Computed elastic constant C12, elastic constant C44 and lattice parameter a of crystals with the Heusler structure

The elastic constant C12, elastic constant C44 and lattice parameter a of 12 crystals with the Heusler structure, calculated at the SevenNet-l3i5 level with SevenNet, are listed in the table.

| crystal | C12 (GPa) | C44 (GPa) | a (Å) |
|---|---|---|---|
| YInCu2 | 69.16 | 28.7 | 6.6481 |
| Ta2IrW | 261.42 | 88.4 | 6.4263 |
| TiTaFe2 | 175.10 | 47.7 | 6.0306 |
| MnNi2Sb | 110.63 | 61.6 | 6.0619 |
| MnCo2Sb | 168.53 | 78.6 | 6.0243 |
| VAlFe2 | 187.03 | 64.2 | 5.7077 |
| TlFeCo2 | 108.26 | 47.6 | 6.0479 |
| GaFe2Ru | 152.32 | 34.2 | 5.9410 |
| AlNiCu2 | 158.63 | 99.8 | 5.7709 |
| AlFe2Mo | 212.18 | 78.0 | 5.8546 |
| LiAg2Bi | 55.89 | 4.1 | 6.9351 |
| Cu2AuSn | 110.61 | 17.0 | 6.3742 |

A higher elastic constant C12 is generally accompanied by a higher elastic constant C44, although the trend is not strict. This tendency is not followed by VAlFe2 and AlNiCu2. Although the elastic constant C12 of VAlFe2 is higher (187.03 GPa against 158.63 GPa), its elastic constant C44 of 64.2 GPa is lower than the 99.8 GPa of AlNiCu2. The mean elastic constant C44 is 80.7 GPa for the 3 members that contain aluminium and 45.3 GPa for the remainder of the set. Similar elastic constants C12 are obtained for MnNi2Sb and Cu2AuSn (110.63 GPa against 110.61 GPa), whereas their elastic constants C44 are clearly distinct (61.6 GPa against 17.0 GPa).